For 9 crystals of space group P-3m1 that contain carbon, the density of states near the Fermi level and lattice parameter a were calculated with rev-vdW-DF2 using CP2K. The results are given in the table.

```
crystal  DOS within 0.2 eV of the Fermi level (states/eV per atom)   a (Å)
ZrHf2C3                                                       0.14  3.2932
Ti3C2                                                         0.65  3.0817
Zr2HfC3                                                       0.15  3.3129
Nb3C2                                                         0.57  3.1502
ZrNb2C3                                                       0.31  3.2254
ZrTi2C3                                                       0.15  3.1624
Zr2TaC3                                                       0.25  3.2628
Zr2TiC3                                                       0.15  3.2539
Ta3C2                                                         0.56  3.1185
```

With some exceptions, the crystals with a higher density of states near the Fermi level are those with a smaller lattice parameter a. Although the density of states near the Fermi level of Zr2TaC3 (0.25 states/eV per atom) is higher than that of ZrTi2C3 (0.15 states/eV per atom), the lattice parameter a of Zr2TaC3 (3.2628 Å) is larger than that of ZrTi2C3 (3.1624 Å). With 3.3129 Å, the lattice parameter a of Zr2HfC3 is the largest in the set. With 3.0817 Å, that of Ti3C2 is the smallest. For the 6 crystals that contain zirconium, the mean lattice parameter a is 3.2518 Å. For the remaining crystals it is 3.1168 Å.